Table: electron affinity, minimum direct gap and ionisation energy of films that contain tin

Calculations with PBEsol in SIESTA gave the electron affinity, minimum direct gap and ionisation energy listed here. The table holds 11 films that contain tin. The structures used here come from an earlier relaxation with PBE.

| crystal | crystal structure | film | electron affinity (eV) | minimum direct gap (eV) | ionisation energy (eV) |
|---|---|---|---|---|---|
| GeSn(110) | zinc blende | 8.8 Å, H-capped | 3.86 | 0.611 | 4.47 |
| MgSnP2(110) | I-42d | 6.3 Å | 4.59 | 0.623 | 5.19 |
| Si2GeSn(11-20) | R3m | 8.2 Å, H-capped | 3.43 | 1.118 | 4.55 |
| CdSnS3(11-20) | R-3 | 9.9 Å | 5.15 | 1.223 | 6.34 |
| SrSnO3(100) | Pnma | 5.8 Å | 3.18 | 1.763 | 4.88 |
| Ge2SnTe2Se(11-20) | P3m1 | 4.2 Å | 3.95 | 1.000 | 4.82 |
| Sn2PbS3(10-10) | P-3m1 | 10.8 Å | 4.20 | 0.418 | 4.62 |
| Ge2Sn(11-20) | P3m1 | 6.4 Å, H-capped | 3.62 | 1.145 | 4.61 |
| ZnSnO3(100) | C2/m | 6.3 Å | 5.71 | 0.534 | 6.24 |
| Rb2SnF6(10-10) | P-3m1 | 21.4 Å | 2.28 | 4.909 | 7.14 |
| Sr2TiSnO6(100) | I4/m | 8.5 Å | 3.54 | 2.363 | 5.88 |

Sort the crystals by minimum direct gap. The electron affinity then mostly falls along the list. So a larger minimum direct gap tends to go with a smaller electron affinity. Compare CdSnS3(11-20) with GeSn(110). CdSnS3(11-20) has the larger minimum direct gap: 1.223 eV against 0.611 eV. Its electron affinity is larger, though: 5.15 eV against 3.86 eV. Rb2SnF6(10-10) has the largest minimum direct gap, at 4.909 eV. Sn2PbS3(10-10) has the smallest, at 0.418 eV.